**Table of mean nearest-neighbour distance, surface energy and density of states near the Fermi level for films with (110) faces that contain ruthenium**

Below you'll find 6 films with (110) faces that contain ruthenium with their mean nearest-neighbour distance, surface energy and density of states near the Fermi level. These are calculated values. The method was PBEsol, run in the unnamed plane-wave code.

| crystal | crystal structure | film | mean nearest-neighbour distance (Å) | surface energy (J/m²) | DOS within 0.2 eV of the Fermi level (states/eV per atom) |
|---|---|---|---|---|---|
| Co3Ru2Si5(110) | P4/mmm | 8.1 Å | 2.342 | 1.34 | 0.510 |
| VRu(110) | CsCl type | 4.2 Å | 2.465 | 2.57 | 1.149 |
| Al5CoRu4(110) | P4/mmm | 4.2 Å | 2.495 | 2.62 | 1.373 |
| CoRuSi4(110) | C2/m | 3.6 Å | 2.302 | 2.01 | 0.669 |
| CoRu(110) | P4/mmm | 7.2 Å | 2.440 | 3.16 | 1.548 |
| Ru2Mo(110) | C2/m | 5.2 Å | 2.479 | 3.37 | 1.284 |

Al5CoRu4(110) has the largest mean nearest-neighbour distance in the table, at 2.495 Å. CoRuSi4(110) has the smallest, at 2.302 Å. Crystals with a higher surface energy mostly have a larger mean nearest-neighbour distance as well. It is a tendency, not a strict rule. Against this, CoRuSi4(110) has a higher surface energy than Co3Ru2Si5(110) (2.01 J/m² against 1.34 J/m²). Its mean nearest-neighbour distance, 2.302 Å, is smaller than that of Co3Ru2Si5(110), 2.342 Å.